### Work function and density of states near the Fermi level for films that contain nickel

The following 10 films that contain nickel are listed with their work function and density of states near the Fermi level, as calculated in VASP 6.6.1 with optB88-vdW. Structures: relaxed with PBEsol prior to these calculations.

```
crystal        crystal structure                     film  work function (eV)  DOS within 0.2 eV of the Fermi level (states/eV per atom)
NiPd(110)                      –   8 Å, Ni at the surface                 5.3                                                        1.7
Ni2SiGe(010)              Pmc2_1                   16.9 Å                 4.6                                                        0.4
NiPtSiGe(110)               P4mm                    9.4 Å                 4.9                                                        0.3
BeNi(110)                      –  11 Å, Be at the surface                 5.4                                                        0.4
Zn2NiPt(110)                Pmmm                   10.7 Å                 5.1                                                        0.4
NiW3(111)             Cu3Au type                    8.9 Å                 5.3                                                        1.1
Be2GaNi3(110)                  –  11 Å, Ga at the surface                 4.3                                                        0.4
TiBe2Ni3(110)                  –  11 Å, Ti at the surface                 3.8                                                        0.7
NiGe(001)                   Pnma                    5.7 Å                 4.6                                                        0.5
NiSi2(111)              fluorite                   18.7 Å                 4.7                                                        0.3
```

The data show no clear dependence of density of states near the Fermi level on work function. The work function of BeNi(110), 5.4 eV, is the largest in the table. That of TiBe2Ni3(110), 3.8 eV, is the smallest.